Table: bulk modulus, transverse speed of sound, longitudinal speed of sound and volume per atom of crystals of space group P2_1/m

The table lists bulk modulus, transverse speed of sound, longitudinal speed of sound and volume per atom for 15 crystals of space group P2_1/m, calculated with PET-OMat-S in UPET 0.3.1.

| crystal | bulk modulus (GPa) | transverse speed of sound (km/s) | longitudinal speed of sound (km/s) | volume per atom (Å³) |
|---|---|---|---|---|
| Ni4SiGe3 | 139 | 2.7 | 5.32 | 13.266 |
| TiIrSi2 | 165 | 2.5 | 5.26 | 14.409 |
| ZrHfNiP | 156 | 3.1 | 5.49 | 16.462 |
| YSc2N3 | 174 | 5.2 | 8.50 | 12.609 |
| Ni6MoSn | 190 | 2.7 | 5.46 | 12.355 |
| CoNiB2 | 274 | 4.1 | 7.73 | 7.910 |
| Ti2Ni2PtSi | 170 | 2.3 | 5.20 | 14.033 |
| HfNiSiGe | 128 | 2.0 | 4.53 | 16.582 |
| HfTaNbN3 | 275 | 3.3 | 6.07 | 11.241 |
| ScVB2 | 166 | 5.6 | 8.89 | 10.960 |
| Ni2SiGe | 146 | 2.8 | 5.59 | 12.894 |
| Pt2SiGe | 154 | 2.0 | 4.18 | 16.104 |
| Ta4CN | 248 | 2.6 | 5.07 | 13.727 |
| TlGeI3 | 8 | 0.7 | 1.52 | 42.216 |
| Ti2Ni2SiGe | 160 | 3.5 | 6.46 | 13.585 |

The volume per atom spans 7.910 Å³ (CoNiB2) to 42.216 Å³ (TlGeI3). In most cases a larger volume per atom comes with a lower longitudinal speed of sound. Not every pair follows this. For ZrHfNiP the volume per atom is 16.462 Å³, for Ta4CN it is 13.727 Å³, yet the longitudinal speed of sound of ZrHfNiP, at 5.49 km/s, is higher than the 5.07 km/s of Ta4CN.